The following table holds the mean nearest-neighbour distance and surface energy of 15 films that contain selenium. All values come from calculations with PET-MAD-S 1.6 in UPET.

```
crystal           crystal structure    film  mean nearest-neighbour distance (Å)  surface energy (J/m²)
Pb2TeSe(11-20)                 R-3m   6.7 Å                                2.951                  0.532
Pb5Te3Se2(11-20)               R-3m   6.7 Å                                2.889                  0.477
Pb3SeS2(11-20)                P-3m1   8.6 Å                                2.756                  0.281
TlAgSe(010)                    Pnma   9.2 Å                                2.752                  0.298
Pb5SeS4(100)                   C2/m   6.2 Å                                2.729                  0.470
Hg5Te3Se2(11-20)                R3m   9.2 Å                                2.692                  0.170
NaBiSeS(11-20)                  R3m   6.1 Å                                2.645                  0.604
CdSe(10-10)                wurtzite   7.5 Å                                2.578                  0.318
Zn2Cd3TeSe4(010)                 Cm   8.6 Å                                2.512                  0.351
Ti2SeS(100)                    Imm2   6.6 Å                                2.469                  1.438
InCuSe2(11-20)                  R3m   8.3 Å                                2.442                  0.366
GaAgSe2(110)                  I-42d   6.3 Å                                2.413                  0.369
ZnCd2SeS2(010)                 Imm2  18.2 Å                                2.411                  0.472
BeCdHgSe3(11-20)               P3m1   4.1 Å                                2.372                  0.169
Zn3Se2S(11-20)                 P3m1   6.0 Å                                2.338                  0.491
```

The largest value of the mean nearest-neighbour distance belongs to Pb2TeSe(11-20) (2.951 Å) and the smallest to Zn3Se2S(11-20) (2.338 Å). For these crystals, knowing the surface energy tells us little about the mean nearest-neighbour distance.